The values of volume per atom, minimum optical phonon frequency and maximum zone-centre phonon frequency without LO shift below were calculated, not measured. They cover 9 crystals that contain oxygen and were obtained with PET-MAD-S 1.6 in UPET.

```
crystal    structure  volume per atom (Å³)  min. optical phonon at Γ (cm⁻¹)  max. phonon at Γ, no LO shift (cm⁻¹)
ZrW3O8            P1                10.557                            130.6                                 732.6
Li2AgSbO4      P-6m2                13.156                             19.8                                 630.8
Al2InCuO4      P-6m2                10.865                             64.3                                 773.5
MgCO3           R-3c                 9.281                            211.9                                1440.9
TiWO4           Pmma                11.282                            −56.4                                 715.7
Ti2NbWO8        Imm2                11.005                             34.5                                 713.8
CuO         P4_2/mmc                10.683                            170.8                                 544.1
ReWO6         P4/mmm                13.409                            −58.4                                 898.2
GaCuW2O8          P2                10.703                             90.2                                 824.2
```

- Sorting by the volume per atom roughly sorts the crystals by the minimum optical phonon frequency in reverse.
- Li2AgSbO4 and TiWO4 go against the tendency. The volume per atom is larger for Li2AgSbO4, at 13.156 Å³ against 11.282 Å³. Its minimum optical phonon frequency is still higher, at 19.8 cm⁻¹ against −56.4 cm⁻¹.
- Of all entries, ReWO6 has the largest volume per atom (13.409 Å³). MgCO3 has the smallest (9.281 Å³).

Some entries in the phonon table are negative. These are imaginary frequencies, listed with a minus sign. They show that the structure is unstable as given.